**Films that contain indium: mean nearest-neighbour distance, surface energy and band gap**

The table below lists mean nearest-neighbour distance, surface energy and band gap for 10 films that contain indium, all calculated at the r2SCAN level with VASP.

| crystal | crystal structure | film | mean nearest-neighbour distance (Å) | surface energy (J/m²) | band gap (eV) |
|---|---|---|---|---|---|
| InCuSe2(110) | I-42d | 8.1 Å | 2.4171 | 0.42 | 0.90 |
| Na3In2CoO6(010) | C2/m | 4.7 Å | 2.0686 | 1.52 | 0.85 |
| InNi(110) | CsCl type | 11.0 Å | 2.6516 | 1.01 | 0.00 |
| LuInO3(0001) | R-3 | 9.8 Å | 2.1173 | 1.78 | 2.59 |
| InCl(001) | Cmcm | 11.2 Å | 2.8011 | 0.15 | 2.00 |
| AlInP2(100) | P-4m2 | 18.0 Å | 2.4260 | 0.85 | 1.38 |
| Sc2AlIn3N6(010) | C2/m | 9.6 Å | 2.1261 | 2.02 | 0.63 |
| InAs(11-20) | wurtzite | 6.4 Å | 2.6270 | 0.55 | 1.33 |
| InAgSe2(11-20) | R-3m | 7.9 Å | 2.4781 | 0.36 | 2.61 |
| In4Au(110) | Ccce | 5.6 Å | 2.7934 | 0.51 | 0.00 |

The highest surface energy in the table belongs to Sc2AlIn3N6(010), at 2.02 J/m², and the lowest to InCl(001), at 0.15 J/m². In general, the mean nearest-neighbour distance is smaller where the surface energy is higher, with some exceptions. For InNi(110) and InCuSe2(110), things go the other way: InNi(110) leads in surface energy with 1.01 J/m² against 0.42 J/m², but its mean nearest-neighbour distance is larger, at 2.6516 Å compared with 2.4171 Å. Another exception concerns Sc2AlIn3N6(010) and Na3In2CoO6(010). With 2.02 J/m² against 1.52 J/m², Sc2AlIn3N6(010) has the higher surface energy of the two, but its mean nearest-neighbour distance (2.1261 Å) is larger than that of Na3In2CoO6(010) (2.0686 Å).